Results for point defects in crystals that contain nitrogen: calculated maximum atomic spin moment and maximum gap near the Fermi level

This table reports calculated maximum atomic spin moment and maximum gap near the Fermi level for 13 point defects in crystals that contain nitrogen. All values come from revTPSS calculations performed in VASP. Structural relaxation was carried out beforehand with a different method, PBEsol.

```
crystal    crystal structure                                                     defect  max. spin moment of an atom (μB)  max. gap near the Fermi level (eV)
SiGe4SnN8               C2/m                                 Ga-doped, cell of 28 atoms                             0.102                                 1.5
SiGeN2O                   Cm        N vacancy (next to 1 Ge and 2 Si), cell of 29 atoms                             0.165                                 1.6
AlN                 wurtzite           6.25% Pb, +1% biaxial strain in the (0001) plane                             0.170                                 2.1
Al3GaB2N6               P31m                                                     25% Hg                             0.175                                 2.0
GaAlN2                Pmc2_1                                 Hg-doped, cell of 32 atoms                             0.188                                 2.1
HfSi5N8                  I-4                 N vacancy (next to 3 Si), cell of 27 atoms                             0.189                                 1.1
Si2GeN4                   Pm                                 Sb-doped, cell of 28 atoms                             0.191                                 1.9
ScAl5N6                   Cm                                 Si-doped, cell of 36 atoms                             0.203                                 1.8
V3Al3N8                   R3                                                    6.25% C                             0.233                                 0.5
Mg4HfN4                P-43m                                  C-doped, cell of 36 atoms                             0.310                                 1.5
ScAl6GaN8               C2/m  N vacancy (next to 4 Al, 1 Ga and 1 Sc), cell of 47 atoms                             0.315                                 1.9
Si3N4                 P6_3/m                                                    12.5% C                             0.348                                 2.7
Al4GaInN6                 Cm                 Al vacancy (site 4 of 4), cell of 35 atoms                             0.441                                 1.3
```

For the crystals listed, maximum gap near the Fermi level and maximum atomic spin moment appear to be unrelated, at least in any clear way.